Below are SevenNet-0+D3(BJ) results for 12 sheets that contain chlorine. The calculations were run in SevenNet and give the layer spacing, mean nearest-neighbour distance and energy above the bulk of each crystal.

| crystal | form | layer spacing (Å) | mean nearest-neighbour distance (Å) | energy above the bulk (J/m²) |
|---|---|---|---|---|
| Cu2WP2Cl2 | 2 layers | 5.3180 | 2.2864 | 0.5 |
| CuCl2 | 2 layers | 5.6902 | 2.2770 | 0.2 |
| CdCl2 | 2 layers | 5.9187 | 2.6601 | 0.2 |
| MgZnCl4 | 4 layers | 5.9198 | 2.4682 | 0.2 |
| NbS2Cl2 | 2 layers | 6.0104 | 2.3336 | 0.3 |
| Mg2Br3Cl | 2 layers | 6.2995 | 2.6087 | 0.2 |
| BiTeCl | 2 layers | 6.3608 | 2.9887 | 0.3 |
| Cd2PCl | 3 layers | 7.0763 | 2.5375 | 0.2 |
| CuSbPCl | 2 layers | 7.1130 | 2.4938 | 0.6 |
| BiClO | 3 layers | 7.3838 | 2.5701 | 0.4 |
| NbSbN2Cl2 | 2 layers | 9.5670 | 2.3209 | 0.3 |
| Al2PCl | 2 layers | 10.8346 | 2.2363 | 0.1 |

Mean nearest-neighbour distance and layer spacing show no clear relation in this table. The layer spacing of Al2PCl is the largest in this set, at 10.8346 Å. At the other end, Cu2WP2Cl2 has a layer spacing of 5.3180 Å. The mean nearest-neighbour distance of NbS2Cl2 (2.3336 Å) is close to that of NbSbN2Cl2 (2.3209 Å). The layer spacing, however, is 6.0104 Å for NbS2Cl2 and 9.5670 Å for NbSbN2Cl2.